# Crystals of space group Pm-3m: calculated mean nearest-neighbour distance, density and minimum optical phonon frequency

Below, 13 crystals of space group Pm-3m are listed together with their mean nearest-neighbour distance, density and minimum optical phonon frequency, which were obtained from PBE calculations in the unnamed code. It should be kept in mind that the mean atomic mass is given by the formula alone.

| crystal | mean nearest-neighbour distance (Å) | density (g/cm³) | mean atomic mass (u) | min. optical phonon at Γ (cm⁻¹) |
|---|---|---|---|---|
| Fe4C | 2.04 | 7.353 | 47.08 | 154 |
| Ni3HgC | 2.10 | 11.053 | 77.74 | 114 |
| NbV3C4 | 2.13 | 6.315 | 36.72 | 206 |
| Ti3InN4 | 2.19 | 6.207 | 39.31 | 127 |
| YRh3C | 2.26 | 9.366 | 81.93 | 113 |
| Hf3NbC4 | 2.30 | 11.499 | 84.55 | 155 |
| Mn3GaP | 2.37 | 5.230 | 53.10 | -114 |
| Mg3InB | 2.52 | 3.285 | 39.71 | 99 |
| Sc3SnB | 2.52 | 4.356 | 52.88 | 123 |
| Sc3PbB | 2.54 | 5.703 | 70.58 | 107 |
| Zr4Se3S | 2.71 | 6.590 | 79.23 | -152 |
| Ge4Se3S | 2.81 | 5.258 | 69.94 | -135 |
| Ag4Br3Cl | 2.89 | 6.050 | 88.33 | 26 |

The highest minimum optical phonon frequency in the table is found for NbV3C4 (206 cm⁻¹), the lowest for Zr4Se3S (-152 cm⁻¹). A tendency is seen for the mean nearest-neighbour distance to fall as the minimum optical phonon frequency rises: a higher minimum optical phonon frequency mostly goes with a smaller mean nearest-neighbour distance. This tendency is not followed by Hf3NbC4 and Ni3HgC. Although Hf3NbC4 has the higher minimum optical phonon frequency (155 cm⁻¹, compared with 114 cm⁻¹ for Ni3HgC), its mean nearest-neighbour distance of 2.30 Å is larger than the 2.10 Å of Ni3HgC. The 5 crystals that contain carbon have a mean minimum optical phonon frequency of 148 cm⁻¹. For the others, the mean is 10 cm⁻¹. Imaginary phonon frequencies are reported as negative values in the table below. Any structure for which such a value is found is not stable in the given form.